### Minimum direct gap and effective electron mass across a set of crystals that contain calcium

Listed below are minimum direct gap and effective electron mass of 12 crystals that contain calcium. Every value was calculated with r2SCAN using the unnamed plane-wave code. All structures come from an earlier relaxation with PBE, a different method.

```
crystal,structure,minimum direct gap (eV),electron mass (mₑ)
Ca2In2O5,Ima2,1.43,0.35
SrCaNCl,R3m,2.47,0.58
SrCaHf2O6,Pmm2,4.63,0.66
CaGe2O5,P-1,3.05,0.35
SrCaTi2O6,Pmm2,2.80,0.70
CaMnS2,I4_1/amd,2.08,0.58
CaMnSe2,I4_1/amd,2.10,0.56
Ca2TaBiO6,I4/m,2.88,0.66
NaCa2LaTi4O12,P-42m,2.26,0.72
CaMnO2,I4_1/amd,2.56,0.95
Ca3Zn2O5,R-3m,3.36,0.37
Ca2TaSbO6,I4/m,1.90,0.56
```

At the top of the range, SrCaHf2O6 reaches a minimum direct gap of 4.63 eV. At the bottom stands Ca2In2O5 with 1.43 eV. In this table the minimum direct gap and the effective electron mass show no clear relation.